# Survey of crystals of space group P-4m2 with respect to minimum direct gaps

Calculations with LDA in GPAW were carried out for 13 crystals of space group P-4m2. The table gives the resulting minimum direct gaps. The crystal structures used in these calculations had previously been relaxed with PBE. The mean atomic mass listed in the table is not a result of the calculations but follows directly from the chemical formula.

```
crystal      minimum direct gap (eV)  mean atomic mass (u)
NbAlO4                           2.1                    31
HfSiO4                           2.3                    45
TaAlO4                           2.9                    45
ScTaO4                           2.8                    48
LaNbO4                           2.0                    49
Mg2TeS                           1.6                    52
LuNbO4                           1.9                    55
ZrHfO4                           4.2                    56
B4Sb3As                          0.8                    60
NbBiO4                           0.9                    61
Zn2TeS                           0.7                    73
Cd2TeS                           0.2                    96
Cs2Sn2I3Cl3                      0.7                    99
```

The largest minimum direct gap in the table belongs to ZrHfO4 (4.2 eV), the smallest to Cd2TeS (0.2 eV). Across the table, the minimum direct gap tends to decrease as the mean atomic mass increases, though not in every case. The tendency does not hold for ZrHfO4 and NbAlO4: with 56 u the mean atomic mass of ZrHfO4 is higher than the 31 u of NbAlO4, while the minimum direct gap of ZrHfO4, 4.2 eV, is larger than that of NbAlO4, 2.1 eV.